The table lists the density of states near the Fermi level and mean nearest-neighbour distance of 13 crystals that contain tantalum, calculated with PBE in CP2K 2026.2.

```
crystal      structure  DOS within 0.2 eV of the Fermi level (states/eV per atom)  mean nearest-neighbour distance (Å)
TaNb3As2N2          Cm                                                       0.21                                2.344
TiTaNb2           Pmmm                                                       1.68                                2.847
MgTa         CsCl type                                                       0.97                                2.898
TaAg3       Cu3Au type                                                       1.82                                2.944
TaWC2             R-3m                                                       0.37                                2.201
TiTaSi2           Immm                                                       0.48                                2.577
TaAg              Cmmm                                                       0.71                                2.758
TaAgAs2           R-3m                                                       0.37                                2.725
Zr2TaVSi4         Pmmm                                                       0.50                                2.606
TaNbN2            C2/m                                                       0.19                                2.201
Li2HfTa           Pmm2                                                       0.66                                2.822
TaTeO           Pmn2_1                                                       0.64                                2.309
TaRe              Cmmm                                                       0.52                                2.739
```

- The mean nearest-neighbour distance of TiTaNb2, 2.847 Å, is close to that of Li2HfTa, 2.822 Å. The density of states near the Fermi level is not: 1.68 states/eV per atom for TiTaNb2, 0.66 states/eV per atom for Li2HfTa.
- Where the mean nearest-neighbour distance is larger, the density of states near the Fermi level tends to be higher as well.
- TaAgAs2 and TaTeO go against it. Although the mean nearest-neighbour distance of TaAgAs2 (2.725 Å) is larger than that of TaTeO (2.309 Å), its density of states near the Fermi level (0.37 states/eV per atom) is lower than the 0.64 states/eV per atom of TaTeO.